### Density and volume per atom of crystals that contain oxygen

The numbers below are calculated, not measured. They give density and volume per atom for 7 crystals that contain oxygen, from PET-OMat-S runs in UPET 0.3.1. I didn't calculate the mean atomic mass. It's taken from the formula of each crystal.

```
crystal    structure  mean atomic mass (u)  density (g/cm³)  volume per atom (Å³)
Si2GeSnO8       Pmmm                    31             5.38                   9.7
LuVO4         I4_1/a                    48             6.94                  11.6
LiLa2RuO6     P2_1/c                    48             6.35                  12.6
LaSc2RuO6         R3                    43             5.48                  12.9
ScZnInO4         R3m                    41             5.24                  13.1
BaCaZr2O6       Imm2                    46             5.30                  14.3
Sr2MnO3         Immm                    46             5.08                  15.1
```

There is a rough inverse trend. A higher density mostly comes with a smaller volume per atom. It doesn't hold for every pair. LiLa2RuO6 has a density of 6.35 g/cm³ and Si2GeSnO8 one of 5.38 g/cm³. Still, the volume per atom of LiLa2RuO6 (12.6 Å³) is larger than that of Si2GeSnO8 (9.7 Å³). LiLa2RuO6 comes out denser than Si2GeSnO8. Its volume per atom is larger, but its mean atomic mass is higher: 48 u against 31 u. That is the whole reason. The density ranges from 5.08 g/cm³ for Sr2MnO3 to 6.94 g/cm³ for LuVO4.